The table below lists the maximum zone-centre phonon frequency without LO shift, elastic constant C12 and transverse speed of sound of 17 crystals of space group P-3m1, calculated with PET-OMAD-S in UPET.

| crystal | max. phonon at Γ, no LO shift (cm⁻¹) | C12 (GPa) | transverse speed of sound (km/s) |
|---|---|---|---|
| In2PdSi2 | 445 | 47 | 1.52 |
| Ca3Bi2 | 171 | 28 | 1.58 |
| Lu2ScIn9 | 169 | 48 | 1.63 |
| AlAg | 320 | 80 | 1.68 |
| SnPb2Se3 | 142 | 25 | 1.70 |
| GaIn2Se3 | 137 | 38 | 1.76 |
| Ti3Ta3Cu2Ru4 | 238 | 163 | 1.93 |
| MgHg2N2 | 399 | 84 | 1.97 |
| CaCd2As2 | 188 | 42 | 2.25 |
| TaNb2P3 | 377 | 133 | 2.51 |
| Hf2MoN3 | 585 | 258 | 2.68 |
| Al2CuRu3 | 342 | 151 | 3.15 |
| LiGaS2 | 364 | 54 | 3.19 |
| YIn2N3 | 554 | 108 | 3.39 |
| Ta2VC3 | 684 | 174 | 3.77 |
| Si3C | 731 | 81 | 4.30 |
| WMoC2 | 730 | 188 | 4.52 |

The transverse speed of sound ranges from 1.52 km/s for In2PdSi2 to 4.52 km/s for WMoC2. The transverse speed of sound and the maximum zone-centre phonon frequency without LO shift tend to increase together: crystals with a higher transverse speed of sound mostly show a higher maximum zone-centre phonon frequency without LO shift. Compared with In2PdSi2, CaCd2As2 has the higher transverse speed of sound (2.25 km/s against 1.52 km/s) and nevertheless the lower maximum zone-centre phonon frequency without LO shift (188 cm⁻¹ against 445 cm⁻¹), contrary to the tendency. The mean transverse speed of sound is 4.20 km/s for the 3 crystals that contain carbon and 2.21 km/s for those that do not.